Results for electron affinity, ionisation energy and minimum direct gap of films that contain barium

In the table that follows, 10 films that contain barium are listed together with their electron affinity, ionisation energy and minimum direct gap, as calculated with HSE06@PBE in GPAW 26.7.0. The geometries had been obtained in advance by relaxation with PBEsol.

```
crystal         crystal structure                     film  electron affinity (eV)  ionisation energy (eV)  minimum direct gap (eV)
BaPCl(010)                     Cc                    4.7 Å                    2.17                     4.2                    2.030
BaSeO3(010)                P2_1/m                    5.6 Å                    1.45                     7.3                    5.822
BaCa2F6(10-10)              P-3m1                    7.0 Å                    1.17                     9.0                    7.953
BaSeS3(001)                P2_1/m                   13.6 Å                    3.53                     5.5                    1.998
BaSrTe2(110)                    –  10 Å, Sr at the surface                    2.42                     4.8                    2.589
Ba3Cl5F(10-10)                  –   14 Å, F at the surface                    1.57                     7.8                    6.234
BaSe(001)               rock salt                    9.8 Å                    2.05                     4.8                    2.773
BaZrS3(11-20)                P3m1                    4.5 Å                    2.23                     6.1                    3.858
BaHCl(100)                 P4/nmm                   10.9 Å                    0.95                     5.4                    4.460
BaCa2S3(11-20)              P-3m1                    6.2 Å                    1.98                     4.5                    2.534
```

- As a rule, though not without exceptions, the crystals with the larger electron affinities are those with the smaller minimum direct gaps.
- The tendency does not hold for BaZrS3(11-20) and BaCa2S3(11-20). Here BaZrS3(11-20) has the larger electron affinity (2.23 eV, against 1.98 eV for BaCa2S3(11-20)), but its minimum direct gap, 3.858 eV, is larger than the 2.534 eV found for BaCa2S3(11-20).
- Another deviation is observed for BaSrTe2(110) and BaPCl(010). Of the two, the larger electron affinity belongs to BaSrTe2(110), at 2.42 eV against 2.17 eV, whereas the minimum direct gap of BaSrTe2(110) is larger, at 2.589 eV against 2.030 eV.
- The values of the electron affinity extend from 0.95 eV, obtained for BaHCl(100), up to 3.53 eV, obtained for BaSeS3(001).